Scope: 12 crystals of three elements. Quantities: mean nearest-neighbour distance and net spin moment per atom. Method: PBE, run in GPAW. The mean atomic mass is not a calculated result. It follows from the chemical formula.

| crystal | structure | mean atomic mass (u) | mean nearest-neighbour distance (Å) | net moment per atom (μB) |
|---|---|---|---|---|
| Fe5CoSe6 | P-3m1 | 67.67 | 2.49 | 1.1 |
| MgCr2Se4 | spinel | 63.45 | 2.56 | 0.9 |
| ZnCo3N | Pm-3m | 51.24 | 2.03 | 0.6 |
| VHI | P6_3/mmc | 59.62 | 2.11 | 1.0 |
| Fe2PdRh | P4/mmm | 80.25 | 2.65 | 1.7 |
| TiVO4 | I-4m2 | 27.13 | 1.93 | 0.2 |
| GaNi6Ge | P4/mmm | 61.81 | 2.53 | 0.1 |
| CaCoO2 | P4/mmm | 32.75 | 2.06 | 0.5 |
| CdNiS2 | P3m1 | 58.81 | 2.32 | 0.3 |
| Mn4S3O3 | R32 | 36.39 | 2.11 | 0.0 |
| Fe2TeSe | P-3m1 | 79.57 | 2.56 | 1.1 |
| MnZnNi2 | Pmmm | 59.43 | 2.52 | 1.1 |

Fe2PdRh has the largest net spin moment per atom in the table, 1.7 μB, and Mn4S3O3 the smallest, 0.0 μB. Crystals with a higher mean atomic mass mostly have a larger net spin moment per atom as well.

The tendency does not hold for GaNi6Ge and ZnCo3N. Although GaNi6Ge has the higher mean atomic mass, 61.81 u against 51.24 u, its net spin moment per atom of 0.1 μB is smaller than the 0.6 μB of ZnCo3N. With a mean atomic mass of 59.62 u for VHI and 58.81 u for CdNiS2, the two are almost equal in mean atomic mass. Their net spin moment per atom, at 1.0 μB and 0.3 μB, is not. The 3 crystals that contain iron have a mean net spin moment per atom of 1.3 μB. The others average 0.5 μB.